Sheets that contain oxygen: electron affinity, ionisation energy and minimum direct gap

For 10 sheets that contain oxygen we have calculated the electron affinity, ionisation energy and minimum direct gap with PBE0@PBE, using GPAW, and the results are collected in the following table. A word on the structures: they were relaxed with rev-vdW-DF2 before the calculations reported here.

```
crystal                        form  electron affinity (eV)  ionisation energy (eV)  minimum direct gap (eV)
WO2       parallel, O over a hollow                    4.24                   6.943                      3.1
MgPbO2                     2 layers                    1.92                   5.200                      3.3
LiSbO2                     3 layers                    2.83                   5.902                      3.5
GeSnO2                 single layer                    3.36                   6.579                      3.7
PbO                        3 layers                    2.05                   5.241                      3.7
SnPbO2                 single layer                    1.60                   5.674                      4.2
PbHClO                     2 layers                    2.42                   6.983                      4.6
MoO3                   single layer                    6.03                   9.957                      4.8
PbSeO3                     2 layers                    1.98                   7.125                      5.2
CdMoTeO6                   2 layers                    4.12                   9.326                      5.4
```

A higher ionisation energy mostly goes together with a larger minimum direct gap in this table, although some crystals depart from this. WO2 is an exception: its ionisation energy is higher than that of PbO (6.943 eV against 5.241 eV), yet its minimum direct gap is smaller, 3.1 eV against 3.7 eV. The largest minimum direct gap in the table belongs to CdMoTeO6 (5.4 eV), the smallest to WO2 (3.1 eV).